Calculated band gap, effective electron mass and lattice parameter c for crystals of space group R32 that contain oxygen

For 12 crystals of space group R32 that contain oxygen we calculated the band gap, effective electron mass and lattice parameter c with PBE in SIESTA, and the results are gathered in the table below.

| crystal | band gap (eV) | electron mass (mₑ) | c (Å) |
|---|---|---|---|
| LaLuAl2O6 | 4.80 | 1.676 | 12.99 |
| MgHfO3 | 4.57 | 0.648 | 14.39 |
| YAlO3 | 4.02 | 0.459 | 13.90 |
| Ca2SiCO6 | 3.76 | 0.740 | 17.00 |
| SrHfAl2O6 | 3.65 | 0.783 | 12.93 |
| LaAl2BiO6 | 2.60 | 0.312 | 13.18 |
| KLiTa2O6 | 2.38 | 0.485 | 13.85 |
| YInO3 | 2.36 | 0.316 | 15.20 |
| ZrCdO3 | 2.32 | 0.355 | 14.81 |
| Sc4S3O3 | 1.39 | 1.916 | 16.23 |
| Ta2CuAgO6 | 0.80 | 0.600 | 14.07 |
| Sc4Se3O3 | 0.61 | 2.176 | 16.92 |

We could not find any clear connection between the effective electron mass and the lattice parameter c in these crystals. The largest effective electron mass in the table belongs to Sc4Se3O3 (2.176 mₑ), and the smallest to LaAl2BiO6 (0.312 mₑ).